Table of work function and surface energy for films with (100) faces

We calculated the work function and surface energy of 16 films with (100) faces with PBE, using GPAW, and the results are given below.

```
crystal          crystal structure    film  work function (eV)  surface energy (J/m²)
InSb(100)                    I-4m2  11.9 Å                 4.2                    0.3
CaPd2As2(100)               I4/mmm   4.4 Å                 4.2                    0.7
AuPdSn8(100)                  C222  13.2 Å                 4.1                    0.6
Ta3B2(100)                  P4/mbm   9.3 Å                 4.2                    3.3
TiTaSi2Ge2(100)                 C2   8.6 Å                 4.3                    1.6
AgAu5(100)                    C2/m  21.5 Å                 5.1                    0.7
InAg(100)                     C2/m   7.3 Å                 4.2                    0.5
Zr2InNi2(100)               P4/mbm  10.8 Å                 3.7                    1.9
CuAs2(100)                    Pnnm  11.9 Å                 4.3                    0.8
NbGa3(100)                  I4/mmm   7.7 Å                 4.4                    1.5
CaMnBi2(100)                P4/nmm   4.6 Å                 3.9                    0.4
Co3NiPd2O6(100)               C2/m  21.4 Å                 5.0                    1.0
LiBe2GePb(100)              P4/nmm   5.9 Å                 4.0                    0.5
ZrGeTe(100)                 P4/nmm   3.8 Å                 4.4                    0.7
TiPt(100)                     Pmma   6.9 Å                 4.1                    1.8
FeNi(100)                     C2/m  16.4 Å                 4.9                    2.0
```

- For work function, the extremes were AgAu5(100) at 5.1 eV and Zr2InNi2(100) at 3.7 eV.
- No clear relation between work function and surface energy showed up in this table.
- Averaged over the 3 crystals that contain indium, the work function was 4.0 eV, compared with 4.4 eV for the others.